Calculations with LDA in VASP gave the minimum direct gap, ionisation energy and electron affinity of 9 sheets that contain selenium. The table below shows the results. The calculations used structures relaxed beforehand with rev-vdW-DF2.

| crystal | form | minimum direct gap (eV) | ionisation energy (eV) | electron affinity (eV) |
|---|---|---|---|---|
| Ge4SeS3 | single layer | 1.162 | 4.83 | 3.7 |
| CdPSe3 | single layer | 1.495 | 5.82 | 4.6 |
| GeSe | 3 layers | 0.844 | 4.76 | 3.9 |
| Ge2SeS | single layer | 1.266 | 4.84 | 3.6 |
| Ge4Te2SeS | single layer | 0.744 | 4.70 | 4.0 |
| Sc2Ge2Se5 | single layer | 0.904 | 6.06 | 5.2 |
| SnSe | 3 layers | 0.847 | 4.61 | 3.9 |
| MoSe2 | 4 layers | 1.448 | 5.31 | 4.4 |
| GeSnSe2 | 4 layers | 0.806 | 4.93 | 4.3 |

Most crystals with a higher ionisation energy also show a larger electron affinity. Ge2SeS and Ge4Te2SeS are an exception. Ge2SeS has the higher ionisation energy (4.84 eV against 4.70 eV). Yet its electron affinity is smaller, at 3.6 eV against 4.0 eV.